Calculated transverse speed of sound, shear modulus and density for crystals that contain selenium

The table gives transverse speed of sound, shear modulus and density for 14 crystals that contain selenium, calculated with SevenNet-l3i5+D3(BJ) in SevenNet.

```
crystal               transverse speed of sound (km/s)  shear modulus (GPa)  density (g/cm³)
Mg8TeSeS6 (Cm)                                    2.49                   16             2.58
Sr4SeS3 (Pm-3m)                                   2.61                   27             3.94
Mg3ZnCd2Se3S3 (P31m)                              1.96                   15             3.94
LiScSe2 (I4_1/amd)                                2.82                   35             4.43
Li2CdGeSe4 (I-42m)                                1.64                   12             4.46
Zn8TeSeS6 (Cm)                                    2.29                   24             4.57
Be3Cd3Se5S (P3m1)                                 1.60                   13             5.03
MgCd3Te2Se2 (P3m1)                                1.47                   11             5.15
In2Cu2Se3S (C2)                                   1.79                   18             5.53
CdAg2GeSe4 (I-42m)                                1.26                    9             5.68
MgHgSe2 (P6_3mc)                                  1.52                   13             5.71
Zn3CdHg2Se6 (Cm)                                  1.47                   14             6.32
ZnHgSe2 (P6_3mc)                                  1.46                   14             6.76
HfTiSe4 (Pc)                                      1.99                   28             7.14
```

The shear modulus is highest for LiScSe2 and lowest for CdAg2GeSe4. As a rule, though not in every case, the crystals with a higher transverse speed of sound also have a higher shear modulus. The tendency fails for Li2CdGeSe4 and Zn3CdHg2Se6: transverse speed of sound 1.64 km/s against 1.47 km/s, shear modulus 12 GPa against 14 GPa. The crystal with the higher transverse speed of sound, Li2CdGeSe4, has the lower shear modulus. The tendency likewise fails for Mg8TeSeS6 against HfTiSe4: a higher transverse speed of sound (2.49 km/s against 1.99 km/s) goes with a lower shear modulus (16 GPa against 28 GPa).